For 8 yttrium vacancies, the table reports maximum shift of a host atom and gap between filled and empty levels as obtained from calculations with PBE. These calculations were carried out in the unnamed plane-wave code.

```
crystal,crystal structure,defect,max. shift of a host atom (Å),gap between filled and empty levels (eV)
YAlO3,R32,"Y vacancy, cell of 39 atoms",0.8,0.06
YSc4N5,C2/m,"Y vacancy, cell of 49 atoms",0.1,0.00
Y2Si2O7,C2/m,"Y vacancy, cell of 32 atoms",0.5,0.00
YGa2N3,P3m1,"Y vacancy, cell of 23 atoms",1.7,0.55
Y2AlGa2InN6,P1,"Y vacancy (site 1 of 2), cell of 35 atoms",0.3,0.10
YNiO3,Pnma,"Y vacancy, cell of 39 atoms",0.2,0.00
YSc2InN4,R3m,"Y vacancy, cell of 31 atoms",0.2,0.00
YTaO4,P2_1,"Y vacancy, cell of 23 atoms",0.9,0.54
```

Where the maximum shift of a host atom is larger, the gap between filled and empty levels is usually larger as well. One exception concerns the Y vacancy in YAlO3 and the Y vacancy in Y2AlGa2InN6. Of the two, the Y vacancy in YAlO3 has the larger maximum shift of a host atom, at 0.8 Å compared with 0.3 Å. Its gap between filled and empty levels of 0.06 eV is nevertheless smaller than the 0.10 eV found for the Y vacancy in Y2AlGa2InN6.